Density and mean nearest-neighbour distance of crystals of space group Fm-3m

Listed are 12 crystals of space group Fm-3m and their density and mean nearest-neighbour distance. The calculations used PET-MAD-S 1.6 and were carried out in UPET 0.3.1.

```
crystal,density (g/cm³),mean nearest-neighbour distance (Å)
Ni3Sn,9.693,2.541
KHf2BiO6,8.434,2.221
Ba2ZrSnO6,6.660,2.251
Ba2ZrTiO6,6.167,2.181
Sr2ZrTiO6,5.234,2.142
K2TaBr6,4.293,2.812
Na3Bi,4.214,3.289
Rb2CaZnBr6,3.879,2.879
RbK2BiI6,3.506,3.392
Cs2TiCl6,3.196,2.642
K6I3N,2.414,3.029
K3InCl6,2.330,2.813
```

In most pairs of crystals, the one with the higher density has the smaller mean nearest-neighbour distance. Ni3Sn and Sr2ZrTiO6 go against this. Although Ni3Sn has the higher density of the two (9.693 g/cm³ and 5.234 g/cm³), its mean nearest-neighbour distance of 2.541 Å is larger than the 2.142 Å of Sr2ZrTiO6. The mean nearest-neighbour distance is largest for RbK2BiI6, at 3.392 Å, and smallest for Sr2ZrTiO6, at 2.142 Å.